Here are 10 crystals of space group P-6m2 with their minimum direct gap and volume per atom. These values come from rev-vdW-DF2 calculations run in Quantum ESPRESSO 7.5.

| crystal | minimum direct gap (eV) | volume per atom (Å³) |
|---|---|---|
| SnPbSeS | 0.371 | 35.714 |
| CrWS4 | 0.534 | 17.112 |
| W2Te3Se | 0.572 | 24.389 |
| AlB3P2N2 | 0.669 | 13.455 |
| BP | 0.797 | 16.085 |
| AlBP2 | 0.959 | 21.040 |
| WMoSe4 | 1.289 | 20.527 |
| WMo3Se8 | 1.309 | 20.594 |
| W3MoS8 | 1.476 | 17.969 |
| WMoS4 | 1.520 | 17.991 |

For these crystals, knowing the volume per atom doesn't tell you much about the minimum direct gap.